Listed here are 19 crystals that contain copper with their onset of strong absorption and volume per atom, all calculated with PBEsol using VASP.

\begin{tabular}{lrrr}
\hline
crystal & structure & onset of absorption above 10 per μm (eV) & volume per atom (Å³) \\
\hline
Cu2SiSe3 & Cc & 1.268 & 20.3 \\
CuSiSbS & R3m & 1.568 & 21.4 \\
CuBSeS & I2\_12\_12\_1 & 2.658 & 15.1 \\
Sc2CuAgS4 & I-4 & 2.044 & 21.7 \\
CdCu2SiTe4 & Ama2 & 1.093 & 27.4 \\
CuSiBiS & R3m & 1.369 & 22.5 \\
AlCuS2 & Pmn2\_1 & 2.374 & 18.2 \\
ScCuS2 & I-42d & 1.918 & 20.3 \\
CdCu2SiTe4 & Aem2 & 1.196 & 27.4 \\
Zr2Zn2CuAg3Se8 & C2 & 1.858 & 24.2 \\
CuSiPS & R3m & 1.919 & 17.5 \\
ZnCu2SiSe4 & I-42m & 1.684 & 20.8 \\
CuBSe2 & I-42d & 2.436 & 16.6 \\
AlCuO2 & P6\_3/mmc & 2.611 & 9.9 \\
CuCNO & P6\_3mc & 3.048 & 11.9 \\
GaCuSe2 & I-42d & 1.534 & 21.5 \\
Sc2CuAgS4 & P222\_1 & 2.053 & 21.7 \\
ScCuS2 & P-4m2 & 2.034 & 20.3 \\
CdCu2SiTe4 & I-4 & 1.179 & 27.4 \\
\hline
\end{tabular}

Of the crystals listed, CuCNO has the highest onset of strong absorption (3.048 eV) and CdCu2SiTe4 (Ama2) the lowest onset of strong absorption (1.093 eV). Crystals with a higher onset of strong absorption tend to have a smaller volume per atom. Compare Sc2CuAgS4 (I-4) with Cu2SiSe3: the onset of strong absorption is 2.044 eV for Sc2CuAgS4 (I-4) and 1.268 eV for Cu2SiSe3, so higher for Sc2CuAgS4 (I-4), whereas the volume per atom of Sc2CuAgS4 (I-4), 21.7 Å³, is larger than that of Cu2SiSe3, 20.3 Å³. Another exception is found for Sc2CuAgS4 (P222_1) and ScCuS2 (I-42d). Of the two, Sc2CuAgS4 (P222_1) has the higher onset of strong absorption, at 2.053 eV against 1.918 eV, but its volume per atom (21.7 Å³) is larger than that of ScCuS2 (I-42d) (20.3 Å³). The 3 crystals that contain cadmium have a mean onset of strong absorption of 1.156 eV, against 2.023 eV for the rest. It should be borne in mind that calculations such as these do not establish whether the crystals can be made. Several exist only on paper.